**A table of films with (010) faces that contain nitrogen: electron affinity, mean nearest-neighbour distance, surface energy and minimum direct gap**

What follows is a set of 14 films with (010) faces that contain nitrogen, with the electron affinity, mean nearest-neighbour distance, surface energy and minimum direct gap of each worked out by calculation with PBE in Quantum ESPRESSO.

```
crystal	crystal structure	film	electron affinity (eV)	mean nearest-neighbour distance (Å)	surface energy (J/m²)	minimum direct gap (eV)
ScInN2(010)	Cmmm	18.3 Å	3.5	2.24	0.9	0.9
Sc4AlInN6(010)	Cmmm	6.7 Å	2.7	2.13	1.0	1.0
Sc2AlN3(010)	Immm	4.5 Å	2.6	2.09	0.9	1.1
YSc2AlN4(010)	C2/m	4.8 Å	2.9	2.03	2.3	0.6
AlGaIn2N4(010)	Cm	5.0 Å	4.6	1.94	1.5	0.6
InAlN2(010)	Pmc2_1	5.8 Å	4.0	1.93	1.3	1.4
ZnGeN2(010)	Pna2_1	16.2 Å	4.4	1.90	1.6	1.5
Ga3AlN4(010)	Cm	8.0 Å	3.9	1.89	1.8	1.8
Ti2N2O(010)	Cc	5.2 Å	4.2	1.88	1.2	1.6
GaAlN2(010)	Pmc2_1	5.5 Å	3.5	1.85	1.5	2.4
MgSiN2(010)	Pna2_1	6.5 Å	2.8	1.78	1.9	3.0
Ge2SiN4(010)	P2_1/m	6.1 Å	4.8	1.74	2.0	1.3
SiGeN2O(010)	Cc	5.7 Å	4.4	1.68	1.7	2.0
B4PN3(010)	Cm	6.8 Å	4.5	1.58	1.0	1.8
```

As a loose trend, the mean nearest-neighbour distance is smaller in those crystals whose minimum direct gap is larger. The comparison of Ga3AlN4(010) with Ge2SiN4(010) goes against the trend. With 1.8 eV to 1.3 eV, Ga3AlN4(010) has the larger minimum direct gap, but with 1.89 Å to 1.74 Å, its mean nearest-neighbour distance is the larger of the two. A further exception comes from MgSiN2(010) and B4PN3(010). The minimum direct gap of MgSiN2(010) is larger, 3.0 eV compared with 1.8 eV, but its mean nearest-neighbour distance of 1.78 Å is larger than the 1.58 Å found for B4PN3(010).